I ran PET-MAD-S 1.6 calculations in UPET 0.3.1 for 12 films with (100) faces and collected their surface energy and mean nearest-neighbour distance in the table below.

```json
[
  {"crystal": "PdPt4(100)", "crystal structure": "C2/m", "film": "12.0 Å", "surface energy (J/m²)": 1.88, "mean nearest-neighbour distance (Å)": 2.6872},
  {"crystal": "Zn5Se4S(100)", "crystal structure": "I-4m2", "film": "5.9 Å", "surface energy (J/m²)": 0.49, "mean nearest-neighbour distance (Å)": 2.3669},
  {"crystal": "IrMo(100)", "crystal structure": "Pmma", "film": "8.9 Å", "surface energy (J/m²)": 2.81, "mean nearest-neighbour distance (Å)": 2.6118},
  {"crystal": "NbSiAs(100)", "crystal structure": "P4/nmm", "film": "8.8 Å", "surface energy (J/m²)": 2.03, "mean nearest-neighbour distance (Å)": 2.5878},
  {"crystal": "Mg2Zn2HgSe5(100)", "crystal structure": "I-4m2", "film": "8.3 Å", "surface energy (J/m²)": 0.42, "mean nearest-neighbour distance (Å)": 2.4702},
  {"crystal": "WP2(100)", "crystal structure": "C2/m", "film": "7.4 Å", "surface energy (J/m²)": 1.57, "mean nearest-neighbour distance (Å)": 2.4135},
  {"crystal": "Ca4P2O(100)", "crystal structure": "I4/mmm", "film": "6.8 Å", "surface energy (J/m²)": 1.14, "mean nearest-neighbour distance (Å)": 2.5054},
  {"crystal": "AlGaO3(100)", "crystal structure": "C2/m", "film": "5.8 Å", "surface energy (J/m²)": 0.77, "mean nearest-neighbour distance (Å)": 1.8334},
  {"crystal": "Zr2Au(100)", "crystal structure": "I4/mmm", "film": "9.9 Å", "surface energy (J/m²)": 1.98, "mean nearest-neighbour distance (Å)": 2.8870},
  {"crystal": "Nb2W2Mo(100)", "crystal structure": "C2/m", "film": "6.6 Å", "surface energy (J/m²)": 3.53, "mean nearest-neighbour distance (Å)": 2.6171},
  {"crystal": "TiSnO4(100)", "crystal structure": "I-4m2", "film": "5.8 Å", "surface energy (J/m²)": 0.90, "mean nearest-neighbour distance (Å)": 1.9172},
  {"crystal": "NbPSe(100)", "crystal structure": "Immm", "film": "6.9 Å", "surface energy (J/m²)": 1.22, "mean nearest-neighbour distance (Å)": 2.4375}
]
```

Zr2Au(100) has the largest mean nearest-neighbour distance in the table, 2.8870 Å, and AlGaO3(100) has the smallest mean nearest-neighbour distance, 1.8334 Å. As a rule in this table, a higher surface energy goes together with a larger mean nearest-neighbour distance. One pair that does not fit is TiSnO4(100) (surface energy 0.90 J/m², mean nearest-neighbour distance 1.9172 Å) and Mg2Zn2HgSe5(100) (surface energy 0.42 J/m², mean nearest-neighbour distance 2.4702 Å). The surface energy of TiSnO4(100) is higher, and still its mean nearest-neighbour distance is smaller. IrMo(100) and PdPt4(100) also go against the trend: IrMo(100) has the higher surface energy (2.81 J/m² against 1.88 J/m²), yet its mean nearest-neighbour distance is smaller, 2.6118 Å against 2.6872 Å for PdPt4(100).